**Calculated bulk modulus and Poisson's ratio for crystals that contain tin**

This covers 12 crystals that contain tin. For each one the table gives bulk modulus and Poisson's ratio, calculated with PBE in the unnamed plane-wave code.

| crystal | bulk modulus (GPa) | Poisson's ratio |
|---|---|---|
| TiSnO4 (I-4m2) | 165 | 0.373 |
| MgZn3Sn2O8 (R-3m) | 147 | 0.343 |
| GeSn3O8 (P-4m2) | 143 | 0.342 |
| WSn2 (P6_422) | 130 | 0.283 |
| TiNiSn (half-Heusler) | 125 | 0.269 |
| MgTiGeSnO6 (R3) | 101 | 0.269 |
| LuAuSn (half-Heusler) | 84 | 0.290 |
| BaSnSeO2 (P4/mmm) | 76 | 0.246 |
| Si2Ge3Sn (Cmc2_1) | 63 | 0.212 |
| Ge3SnTe2Se2 (Pm) | 33 | 0.261 |
| Sn4Te2SeS5 (Cm) | 31 | 0.273 |
| Sn4Se7S (R3m) | 31 | 0.241 |

If you sort by bulk modulus, the Poisson's ratio mostly rises along with it. A higher bulk modulus tends to mean a higher Poisson's ratio. It doesn't hold for every pair. BaSnSeO2 has a bulk modulus of 76 GPa and Sn4Te2SeS5 one of 31 GPa. Still, the Poisson's ratio of BaSnSeO2 (0.246) is lower than that of Sn4Te2SeS5 (0.273). Si2Ge3Sn has the lowest Poisson's ratio here, 0.212. At the other end is TiSnO4, with 0.373.